For 18 crystals that contain selenium, the density and volume per atom were calculated with PBE. The program used was VASP. The table below shows the results. Only the mean atomic mass does not come from the calculations. It is computed from the formula.

| crystal | structure | density (g/cm³) | volume per atom (Å³) | mean atomic mass (u) |
|---|---|---|---|---|
| Be2Se | F-43m | 3.781 | 14.2 | 32 |
| Mg3Se4 | P6/mmm | 1.786 | 51.6 | 56 |
| Be3CdSe4 | P-4m2 | 4.709 | 20.1 | 57 |
| Mg3CdSe4 | P-6m2 | 3.840 | 27.1 | 63 |
| YMg2CdSe | Cmcm | 4.167 | 26.2 | 66 |
| SiSe3 | Pm-3n | 5.473 | 20.1 | 66 |
| Sn2SeS3 | R-3m | 4.436 | 25.7 | 69 |
| YAlSe3 | P4/mmm | 4.181 | 28.0 | 71 |
| InSe5 | P-62m | 5.914 | 23.9 | 85 |
| ZrPdSe4 | F-43m | 6.916 | 20.6 | 86 |
| ScInTeSe | P-6m2 | 5.264 | 28.9 | 92 |
| SnSe | I4mm | 5.906 | 27.8 | 99 |
| InReSe4 | F-43m | 7.394 | 23.1 | 103 |
| Sn4AsSe | P4mm | 6.413 | 27.1 | 105 |
| Cd4Se | P-62m | 4.881 | 36.0 | 106 |
| PtSnSe3 | cubic perovskite | 7.277 | 25.1 | 110 |
| PtSe2 | cubic Laves | 9.990 | 19.6 | 118 |
| BiSb2Se | P6/mmm | 7.624 | 28.9 | 133 |

Knowing the volume per atom of a crystal in this table does not tell us much about its density. Mean atomic mass in u, divided by volume per atom in Å³, and multiplied by 1.6605, gives the density in g/cm³. This is all that density depends on. Of all crystals in the table, Mg3Se4 has the largest volume per atom and Be2Se the smallest.